We calculated the change in volume per atom, distance to the site's neighbours and substitution energy of 7 point defects in crystals that contain selenium with LDA. The calculations were run in Quantum ESPRESSO 7.5. The results are in the table.

| crystal | crystal structure | defect | change in volume (%) | mean distance to neighbours (Å) | substitution energy (eV) |
|---|---|---|---|---|---|
| GaCuSe2 | I-42d | Pb-doped, cell of 32 atoms | 2.902 | 2.736 | 1.5 |
| Sn4SeS7 | R3m | As-doped, cell of 24 atoms | -0.060 | 2.705 | 2.0 |
| Cd2TeSe | P3m1 | Sb-doped, cell of 36 atoms | -0.338 | 2.700 | 1.4 |
| Zn2CdSe3 | P3m1 | Cl-doped, cell of 24 atoms | 0.863 | 2.611 | 0.3 |
| WMoSe4 | P-6m2 | Ta-doped, cell of 24 atoms | 0.161 | 2.533 | -0.3 |
| Ti2SeS | Pmm2 | P-doped, +1.2% biaxial strain in the (010) plane, cell of 32 atoms | 0.227 | 2.468 | 1.1 |
| AlCuSe2 | I-42d | Be-doped, cell of 32 atoms | -2.036 | 2.223 | 0.8 |

Crystals with a larger distance to the site's neighbours mostly have a higher substitution energy as well. This is a trend, not a strict rule. Cl-doped Zn2CdSe3 does not fit the trend when compared with P-doped Ti2SeS. It has the larger distance to the site's neighbours of the two (2.611 Å and 2.468 Å). However, its substitution energy is lower (0.3 eV and 1.1 eV). Ta-doped WMoSe4 and Be-doped AlCuSe2 do not follow the trend either. The substitution energy of Ta-doped WMoSe4 (-0.3 eV) is lower than the substitution energy of Be-doped AlCuSe2 (0.8 eV). This is even though the distance to the site's neighbours of Ta-doped WMoSe4 (2.533 Å) is larger than that of Be-doped AlCuSe2 (2.223 Å). In the table, the substitution energy ranges from -0.3 eV for Ta-doped WMoSe4 to 2.0 eV for As-doped Sn4SeS7. So As-doped Sn4SeS7 has the highest substitution energy and Ta-doped WMoSe4 the lowest substitution energy. All defects here are neutral. The energies assume that atoms are exchanged with the pure elements.